### Calculated volume per atom and density of crystals with the cubic perovskite structure

We computed the volume per atom and density of 20 crystals with the cubic perovskite structure with PET-OMAD-S in UPET. The values are listed below. The column with the mean atomic mass contains no calculated values. These follow from the formula of each crystal.

| crystal | volume per atom (Å³) | mean atomic mass (u) | density (g/cm³) |
|---|---|---|---|
| SrZrO3 | 14.1 | 45.4 | 5.36 |
| CsGeCl3 | 28.3 | 62.4 | 3.66 |
| KCdI3 | 40.3 | 106.4 | 4.39 |
| BaSnO3 | 14.0 | 60.8 | 7.19 |
| HfPbS3 | 23.5 | 96.4 | 6.81 |
| ZrSnO3 | 14.0 | 51.6 | 6.10 |
| GeSnO3 | 12.9 | 47.9 | 6.17 |
| RbGeI3 | 39.2 | 107.8 | 4.56 |
| KWO3 | 12.1 | 54.2 | 7.46 |
| BaMoO3 | 13.0 | 56.3 | 7.21 |
| NaTaO3 | 12.3 | 50.4 | 6.81 |
| HfPbO3 | 13.9 | 86.7 | 10.38 |
| KPbCl3 | 35.1 | 70.5 | 3.34 |
| TlPbBr3 | 39.2 | 130.3 | 5.52 |
| KBiO3 | 14.9 | 59.2 | 6.58 |
| CsSrCl3 | 35.3 | 65.4 | 3.08 |
| CaNbO3 | 12.6 | 36.2 | 4.75 |
| RbSnBr3 | 37.9 | 88.8 | 3.89 |
| LaGaSe3 | 24.4 | 89.1 | 6.06 |
| CsPbF3 | 22.3 | 79.4 | 5.91 |

Of all entries, HfPbO3 shows the highest density, at 10.38 g/cm³, while CsSrCl3 shows the lowest density, at 3.08 g/cm³. In most cases, a larger volume per atom goes together with a lower density.

The trend does not hold for HfPbS3 and CaNbO3. Although HfPbS3 has the larger volume per atom of the two (23.5 Å³ against 12.6 Å³), its density is higher than that of CaNbO3 (6.81 g/cm³ against 4.75 g/cm³). HfPbS3 is denser than CaNbO3 despite its larger volume per atom. The reason is the mean atomic mass, 96.4 u compared with 36.2 u, and because density is this mass divided by the volume per atom, nothing else is needed to explain it.